# Crystals of two elements: calculated Fermi velocity, formation energy and maximum zone-centre phonon frequency without LO shift

Here we look at 6 crystals of two elements. Their Fermi velocity, formation energy and maximum zone-centre phonon frequency without LO shift, as listed below, are results of calculations with LDA, performed in Quantum ESPRESSO.

```
crystal,mean Fermi velocity (×10⁵ m/s),formation energy (eV/atom),"max. phonon at Γ, no LO shift (cm⁻¹)"
ZnAg (CsCl type),14.3,-0.070,172
NbMo (CsCl type),8.8,-0.129,259
VC (rock salt),4.9,-0.558,586
NbC (rock salt),8.3,-0.629,553
HfN (rock salt),11.1,-2.191,522
ZrN (rock salt),10.6,-2.195,514
```

The Fermi velocity ranges from 4.9 ×10⁵ m/s for VC to 14.3 ×10⁵ m/s for ZnAg. There is a general tendency for the maximum zone-centre phonon frequency without LO shift to be lower where the Fermi velocity is higher. Not every crystal fits this picture. For HfN the Fermi velocity is 11.1 ×10⁵ m/s, which is higher than the 8.8 ×10⁵ m/s of NbMo, but for NbMo the maximum zone-centre phonon frequency without LO shift is 259 cm⁻¹, and that of HfN, 522 cm⁻¹, is higher.